This table gives volume per atom and net spin moment per atom for 7 crystals that contain iron. The values are not measured. They were calculated with PBE+U, using VASP.

```
crystal,structure,volume per atom (Å³),net moment per atom (μB)
LiMn3Fe4O12,Im-3,10.37,1.5
FeNi4W3O16,C2,10.95,0.5
FeNiF5,C2/c,12.93,0.4
LiFePdF6,P-31c,12.10,0.3
KFeSiO4,Pna2_1,16.06,0.0
FeBiO2F2,C2/c,14.53,0.0
RbMnFeF6,C2/c,16.99,0.0
```

Crystals with a larger volume per atom mostly have a smaller net spin moment per atom. This is a tendency, not a strict rule. The tendency does not hold for FeNiF5 and LiFePdF6. For FeNiF5, the volume per atom is 12.93 Å³ and the net spin moment per atom is 0.4 μB. For LiFePdF6, they are 12.10 Å³ and 0.3 μB. So FeNiF5 has the larger volume per atom but the larger net spin moment per atom. Split the table in two groups. The 4 crystals that contain fluorine have a mean net spin moment per atom of 0.2 μB, and all others have a mean of 0.7 μB.